Calculated net spin moment per atom and degree of spin polarisation near the Fermi level for crystals of space group P3m1

We calculated net spin moment per atom and degree of spin polarisation near the Fermi level for 7 crystals of space group P3m1. The runs used optB86b-vdW in VASP. Results are in the table. The input structures had already been relaxed using PBE+D3(BJ).

```
crystal    net moment per atom (μB)  degree of spin polarisation (%)
NbReSe2S2                      0.03                             5.59
VWSe3S                         0.14                            19.94
V2Se3S                         0.27                            26.20
VWTe2Se2                       0.14                            33.13
NaTiWO4                        0.10                            40.04
VSnSeS3                        0.18                            71.90
VSn2Se2S4                      0.11                            80.07
```

In this table the net spin moment per atom and the degree of spin polarisation near the Fermi level show no clear relation. V2Se3S has the largest net spin moment per atom in the table, at 0.27 μB. NbReSe2S2 has the smallest, at 0.03 μB.

Not every crystal here is known to be possible to make. Some exist only on paper. Calculations of this kind do not settle that.